Calculated values of bulk modulus and density for 12 crystals that contain iridium follow. All runs used PET-OMat-S in UPET.

\begin{tabular}{lrr}
\hline
crystal & bulk modulus (GPa) & density (g/cm³) \\
\hline
Al6CuIr (P-6m2) & 115 & 5.5 \\
Fe2Ni3Pd2Ir (Pmm2) & 121 & 11.2 \\
ThIrPb (P-62m) & 122 & 14.6 \\
ZrNi2IrSi4 (Pm) & 152 & 7.4 \\
PdIrSiGe (Pmn2\_1) & 168 & 10.7 \\
NiIr2RuSi8 (Pmmm) & 170 & 7.1 \\
PdIr3Si3Ge (Pm) & 183 & 11.6 \\
NiIrSi2 (Pmn2\_1) & 186 & 9.4 \\
CuPtIr (P3m1) & 233 & 17.7 \\
TiCo4Ir2W (Amm2) & 247 & 13.9 \\
CuIrWMo (Pmm2) & 257 & 15.3 \\
NiIr (P4/mmm) & 266 & 16.4 \\
\hline
\end{tabular}

CuPtIr has the highest density in the table (17.7 g/cm³), and Al6CuIr has the lowest (5.5 g/cm³). As a rule, a higher bulk modulus goes with a higher density in this table. Compare NiIrSi2 and ThIrPb: the bulk modulus is 186 GPa against 122 GPa, the density 9.4 g/cm³ against 14.6 g/cm³, so NiIrSi2 combines a higher bulk modulus with a density that is lower. The density averages 9.2 g/cm³ over the 5 crystals that contain silicon and 13.5 g/cm³ over all others. Some of these crystals exist only on paper, and calculations of this kind cannot show whether all of them can be made.